### Calculated values of minimum direct gap and volume per atom across crystals that contain tantalum

We compute the minimum direct gap and volume per atom of 9 crystals that contain tantalum with r2SCAN, using VASP 6.6.1, and collect the results in the table below. Unlike the other columns, the mean atomic mass is not a calculated result. It follows from the formula alone. Calculations of this kind leave open whether each of these crystals can be synthesised. Some of them exist only as computed structures.

```
crystal      structure  minimum direct gap (eV)  mean atomic mass (u)  volume per atom (Å³)
ScTaO4            C2/c                      4.4                 48.32                  11.1
LiTaO3          P6_322                      3.8                 47.18                   9.8
Y3Sc3Ta2O14         C2                      4.2                 44.89                  12.5
Cs2TaNbO6        Fm-3m                      1.9                 63.57                  14.0
CsLiTa2O6       P4/mmm                      2.5                 59.77                  13.1
TaNbO5            Pmm2                      3.0                 50.55                  13.9
Ca2TaBiO6         Amm2                      3.9                 56.61                  21.2
Ta2O5             Cmmm                      3.3                 63.13                  13.9
TaAlO4            P2/c                      4.4                 45.32                  10.1
```

The table spans volume per atom values between 9.8 Å³, for LiTaO3, and 21.2 Å³, for Ca2TaBiO6. A larger volume per atom mostly goes with a higher mean atomic mass in this set.

The trend does not hold for Y3Sc3Ta2O14 and LiTaO3. Although the volume per atom of Y3Sc3Ta2O14 is larger (12.5 Å³ against 9.8 Å³), its mean atomic mass is lower (44.89 u against 47.18 u). Cs2TaNbO6 and TaNbO5 have nearly the same volume per atom (14.0 Å³ and 13.9 Å³) but clearly different mean atomic mass (63.57 u and 50.55 u).